Here we give the volume per atom and lattice parameter c of 8 crystals of space group Pc that contain phosphorus. The values come from r2SCAN calculations in VASP 6.6.1. Unlike the other columns, the mean atomic mass follows directly from the formula.

```
crystal      volume per atom (Å³)  mean atomic mass (u)   c (Å)
MgAs3P                       22.5                    56  7.9319
In4Sb2AsP                    31.1                   101  7.6862
Cd2GeSnAsP3                  24.9                    73  8.2645
Zn2SiGeP4                    19.4                    44  9.8507
Cu3PS4                       17.8                    44  6.7321
TaNbAsP                      16.7                    95  6.2582
TaNbP2                       15.8                    84  6.1785
Nb2AsP                       16.7                    73  6.2764
```

The volume per atom ranges from 15.8 Å³ for TaNbP2 to 31.1 Å³ for In4Sb2AsP. The table shows a trend. When the lattice parameter c is larger, the volume per atom is mostly larger too. Compare Zn2SiGeP4 and In4Sb2AsP: lattice parameter c 9.8507 Å and 7.6862 Å, volume per atom 19.4 Å³ and 31.1 Å³. Here the crystal with the larger lattice parameter c has the smaller volume per atom, against the trend. Group the crystals that contain niobium. There are 3 of them, with a mean volume per atom of 16.4 Å³. The others average 23.1 Å³.